The table lists the work function and density of states near the Fermi level of 12 films that contain antimony, calculated with PBE in SIESTA 5.4.2. Before these calculations, all structures had been relaxed with PBEsol.

| crystal | crystal structure | film | work function (eV) | DOS within 0.2 eV of the Fermi level (states/eV per atom) |
|---|---|---|---|---|
| YSb(001) | rock salt | 9.2 Å | 3.670 | 0.129 |
| LaYSb2(001) | – | 12 Å, La at the surface | 3.479 | 0.156 |
| SrCu2Sb2(100) | P4/nmm | 9.0 Å | 3.779 | 0.394 |
| Ga2Pd4BiSb(100) | – | 7 Å, Bi at the surface | 4.130 | 0.409 |
| AuSn2Sb2(010) | Aea2 | 13.1 Å | 4.060 | 0.416 |
| NiSbS(001) | P2_13 | 11.7 Å | 4.550 | 0.433 |
| MnPtSb2(11-20) | – | 8 Å, Pt at the surface | 4.805 | 0.573 |
| CoNiSbI(11-20) | P3m1 | 5.9 Å | 4.172 | 0.653 |
| Ba3Mn6Sb2P4(101) | – | 11 Å, Sb at the surface | 4.067 | 0.692 |
| LaSbTe(100) | P4/nmm | 6.5 Å | 4.029 | 0.765 |
| La2Sb(100) | I4/mmm | 9.1 Å | 2.010 | 1.259 |
| LaScSb(100) | I4/mmm | 6.7 Å | 2.503 | 1.423 |

No clear connection between the density of states near the Fermi level and the work function appears in these data. Of the crystals, 4 contain lanthanum. Their mean work function is 3.005 eV, compared with 4.154 eV for the remainder.